Computed mean nearest-neighbour distance and surface energy for films with (100) faces

Each row holds one of 15 films with (100) faces, together with its mean nearest-neighbour distance and surface energy. The values come from MACE-MPA-0 calculations run in MACE.

```json
[
  {"crystal": "GaIn2Te3(100)", "crystal structure": "Immm", "film": "4.3 Å", "mean nearest-neighbour distance (Å)": 2.903, "surface energy (J/m²)": 0.17},
  {"crystal": "Ag3PSe4(100)", "crystal structure": "Pmn2_1", "film": "3.9 Å", "mean nearest-neighbour distance (Å)": 2.400, "surface energy (J/m²)": 0.29},
  {"crystal": "ZrTiO4(100)", "crystal structure": "I-4m2", "film": "7.8 Å", "mean nearest-neighbour distance (Å)": 1.932, "surface energy (J/m²)": 0.54},
  {"crystal": "CuAg2Sn(100)", "crystal structure": "Pmn2_1", "film": "6.9 Å", "mean nearest-neighbour distance (Å)": 2.826, "surface energy (J/m²)": 0.61},
  {"crystal": "SrPd2As2(100)", "crystal structure": "I4/mmm", "film": "8.7 Å", "mean nearest-neighbour distance (Å)": 2.650, "surface energy (J/m²)": 0.72},
  {"crystal": "GaBP2(100)", "crystal structure": "P-4m2", "film": "5.3 Å", "mean nearest-neighbour distance (Å)": 2.085, "surface energy (J/m²)": 0.77},
  {"crystal": "GeO2(100)", "crystal structure": "rutile", "film": "20.1 Å", "mean nearest-neighbour distance (Å)": 1.887, "surface energy (J/m²)": 0.89},
  {"crystal": "ScHfTaO6(100)", "crystal structure": "P4_2nm", "film": "4.8 Å", "mean nearest-neighbour distance (Å)": 1.935, "surface energy (J/m²)": 1.01},
  {"crystal": "LiFeAs(100)", "crystal structure": "P4/nmm", "film": "3.8 Å", "mean nearest-neighbour distance (Å)": 2.463, "surface energy (J/m²)": 1.10},
  {"crystal": "ZrHfAs4(100)", "crystal structure": "Pmn2_1", "film": "7.3 Å", "mean nearest-neighbour distance (Å)": 2.677, "surface energy (J/m²)": 1.17},
  {"crystal": "NiAs2(100)", "crystal structure": "Pnnm", "film": "9.5 Å", "mean nearest-neighbour distance (Å)": 2.322, "surface energy (J/m²)": 1.18},
  {"crystal": "LiZrSiAs(100)", "crystal structure": "P4/nmm", "film": "7.3 Å", "mean nearest-neighbour distance (Å)": 2.555, "surface energy (J/m²)": 1.43},
  {"crystal": "FeNiB2(100)", "crystal structure": "Pmn2_1", "film": "4.6 Å", "mean nearest-neighbour distance (Å)": 1.929, "surface energy (J/m²)": 2.45},
  {"crystal": "WMo(100)", "crystal structure": "Cmmm", "film": "11.1 Å", "mean nearest-neighbour distance (Å)": 2.699, "surface energy (J/m²)": 3.65},
  {"crystal": "NbW2Mo3(100)", "crystal structure": "C2/m", "film": "14.2 Å", "mean nearest-neighbour distance (Å)": 2.703, "surface energy (J/m²)": 3.81}
]
```

Sorting the entries by surface energy does not put them in any recognisable order of mean nearest-neighbour distance. Of all entries, GaIn2Te3(100) has the largest mean nearest-neighbour distance (2.903 Å) and GeO2(100) the smallest (1.887 Å).